The table summarizes r2SCAN results from GPAW for the maximum atomic spin moment and density of states near the Fermi level of 19 crystals of space group P4/mmm. We used crystal structures relaxed earlier with PBE.

| crystal | max. spin moment of an atom (μB) | DOS within 0.2 eV of the Fermi level (states/eV per atom) |
|---|---|---|
| Ga2Fe | 2.53 | 0.29 |
| Mn4FeNi5 | 3.67 | 0.51 |
| MnCd2Cu | 3.95 | 0.38 |
| MnAl | 2.65 | 0.48 |
| Mn4Ni5Pt | 3.71 | 0.70 |
| Fe2CoNi | 3.08 | 0.95 |
| AlFeNi2 | 3.09 | 0.62 |
| KLaRu2Se6 | 1.31 | 0.55 |
| Al2CoCu | 0.79 | 0.28 |
| Fe2CoPd | 3.15 | 0.40 |
| MnCdTe2 | 4.38 | 0.21 |
| FeSn2 | 2.25 | 0.24 |
| Mn3Zn2Tl | 3.85 | 0.45 |
| NiPt | 1.01 | 1.05 |
| TiW | 0.52 | 0.86 |
| FePt | 3.22 | 0.60 |
| ScTi2AlO6 | 1.04 | 0.46 |
| Fe2PdPt | 3.22 | 0.61 |
| FeGe2 | 1.83 | 0.44 |

We find no consistent pattern linking the density of states near the Fermi level to the maximum atomic spin moment in this table. The mean maximum atomic spin moment is 3.70 μB among the 6 crystals that contain manganese and 2.08 μB among the rest.